The mean nearest-neighbour distance, Debye temperature, longitudinal speed of sound and elastic constant C11 shown in the table for 7 crystals of space group P6/mmm are not measured but computed, using PET-MAD-S 1.6 as implemented in UPET.

| crystal | mean nearest-neighbour distance (Å) | elastic Debye temperature (K) | longitudinal speed of sound (km/s) | C11 (GPa) |
|---|---|---|---|---|
| Li2La | 3.13 | 192.8 | 3.133 | 30 |
| SrCaPt10 | 2.75 | 276.2 | 4.131 | 240 |
| WSe3 | 2.45 | 225.4 | 4.315 | 138 |
| Ta4Al3 | 2.64 | 405.7 | 5.302 | 338 |
| WS3 | 2.33 | 336.6 | 5.654 | 167 |
| Al3Mo4 | 2.56 | 549.8 | 6.894 | 369 |
| Ti4Al3 | 2.56 | 593.3 | 7.414 | 219 |

If we order the crystals by elastic constant C11, we see that those with a higher elastic constant C11 mostly also have a higher Debye temperature, though not in every case. Ta4Al3 and Ti4Al3 run against this tendency. Ta4Al3 has the higher elastic constant C11 (338 GPa against 219 GPa), while its Debye temperature of 405.7 K is lower than the 593.3 K of Ti4Al3. Al3Mo4 stands out with an elastic constant C11 of 369 GPa, the highest in the table, while the elastic constant C11 of Li2La, at 30 GPa, is the lowest. The 3 crystals that contain aluminium have a mean elastic constant C11 of 309 GPa, compared with 144 GPa for the remaining ones.